**Computed distance to the site's neighbours and density of states near the Fermi level of point defects in crystals that contain zirconium**

The table lists 7 point defects in crystals that contain zirconium. For each one it gives the distance to the site's neighbours and density of states near the Fermi level. All values were calculated with PBEsol in VASP 6.6.1.

```json
[
  {"crystal": "ZrHfGe2S8", "crystal structure": "P422", "defect": "12.5% N", "mean distance to neighbours (Å)": 1.86, "DOS within 0.4 eV of the Fermi level (states/eV per atom)": 0.254},
  {"crystal": "Zr5C2N3", "crystal structure": "R-3m", "defect": "6.67% Hf", "mean distance to neighbours (Å)": 2.24, "DOS within 0.4 eV of the Fermi level (states/eV per atom)": 0.259},
  {"crystal": "ZrTi2N3", "crystal structure": "I4/mmm", "defect": "Na-doped, cell of 30 atoms", "mean distance to neighbours (Å)": 2.27, "DOS within 0.4 eV of the Fermi level (states/eV per atom)": 0.349},
  {"crystal": "Zr3Hf2N5", "crystal structure": "R-3m", "defect": "20% O", "mean distance to neighbours (Å)": 2.31, "DOS within 0.4 eV of the Fermi level (states/eV per atom)": 0.331},
  {"crystal": "Zr3TiN4", "crystal structure": "P4/mmm", "defect": "P-doped, cell of 32 atoms", "mean distance to neighbours (Å)": 2.39, "DOS within 0.4 eV of the Fermi level (states/eV per atom)": 0.386},
  {"crystal": "Zr2Ti3N5", "crystal structure": "R-3m", "defect": "6.67% P", "mean distance to neighbours (Å)": 2.40, "DOS within 0.4 eV of the Fermi level (states/eV per atom)": 0.388},
  {"crystal": "ZrCuSiAs", "crystal structure": "P4/nmm", "defect": "25% Hf", "mean distance to neighbours (Å)": 2.76, "DOS within 0.4 eV of the Fermi level (states/eV per atom)": 0.212}
]
```

At the top for density of states near the Fermi level stands Zr2Ti3N5 with 6.67% P, with 0.388 states/eV per atom. At the bottom stands ZrCuSiAs with 25% Hf, with 0.212 states/eV per atom. In this set, the density of states near the Fermi level does not track the distance to the site's neighbours. The two seem unrelated. Group the crystals by whether they contain titanium. The 3 that do have a mean density of states near the Fermi level of 0.374 states/eV per atom. The others have 0.264 states/eV per atom.